Table of density of states near the Fermi level and defect formation energy for sulfur vacancies in crystals that contain sulfur

The table below lists the density of states near the Fermi level and defect formation energy of 10 sulfur vacancies in crystals that contain sulfur, calculated with r2SCAN+D3(BJ) in GPAW.

| crystal | crystal structure | defect | DOS within 0.4 eV of the Fermi level (states/eV per atom) | defect formation energy (eV) |
|---|---|---|---|---|
| TaW3S8 | Pmm2 | S vacancy (site 4 of 4), cell of 23 atoms | 0.13 | 3.19 |
| NbW2MoS8 | Pmm2 | S vacancy (site 3 of 4), cell of 23 atoms | 0.17 | 2.98 |
| NbW3SeS7 | P3m1 | S vacancy (site 3 of 7), cell of 35 atoms | 0.21 | 3.76 |
| VWS4 | P-6m2 | S vacancy (next to 3 W), cell of 23 atoms | 0.21 | 3.57 |
| GaIn2S4 | P3m1 | S vacancy (next to 3 In), cell of 27 atoms | 0.26 | 0.31 |
| NbMo3S8 | Pmm2 | S vacancy (site 2 of 4), cell of 23 atoms | 0.31 | 3.52 |
| TaWS4 | P-6m2 | S vacancy (next to 3 W), cell of 23 atoms | 0.39 | 3.93 |
| HfTiSe2S2 | Pm | S vacancy (next to 1 Hf and 2 Ti), cell of 23 atoms | 0.41 | 2.87 |
| NbMoSe2S2 | P3m1 | S vacancy (next to 3 Mo), cell of 23 atoms | 0.42 | 3.66 |
| TiMoTe2S2 | P-6m2 | S vacancy, cell of 23 atoms | 0.43 | 1.16 |

The density of states near the Fermi level and the defect formation energy show no clear relation in this table. For the 5 entries that contain tungsten, the defect formation energy averages 3.49 eV. For all other entries it averages 2.30 eV.

The defects are neutral, and their energies refer to atoms exchanged with the pure elements.